Calculated density of states near the Fermi level and Fermi velocity of 10 elemental crystals are given below. Method: rSCAN. Program: Quantum ESPRESSO. Before these calculations, all structures had been relaxed with PBE.

```
crystal  structure  DOS within 0.2 eV of the Fermi level (states/eV per atom)  mean Fermi velocity (×10⁵ m/s)
V              bcc                                                      1.650                            4.12
Cu             hcp                                                      0.309                           10.29
W              bcc                                                      0.442                            8.23
Nb             bcc                                                      1.452                            5.80
Nb             hcp                                                      1.332                            4.80
Pd             hcp                                                      2.319                            2.24
Ni             fcc                                                      1.445                            3.19
Co             bcc                                                      0.934                            4.96
Cu             fcc                                                      0.284                           11.66
Sc             hcp                                                      1.896                            2.37
```

Density of states near the Fermi level: maximum 2.319 states/eV per atom (Pd), minimum 0.284 states/eV per atom (Cu (fcc)). In most cases, the higher the density of states near the Fermi level, the lower the Fermi velocity. Nb (bcc) and Nb (hcp) depart from this. The density of states near the Fermi level of Nb (bcc) is higher (1.452 states/eV per atom against 1.332 states/eV per atom), but its Fermi velocity is higher (5.80 ×10⁵ m/s against 4.80 ×10⁵ m/s).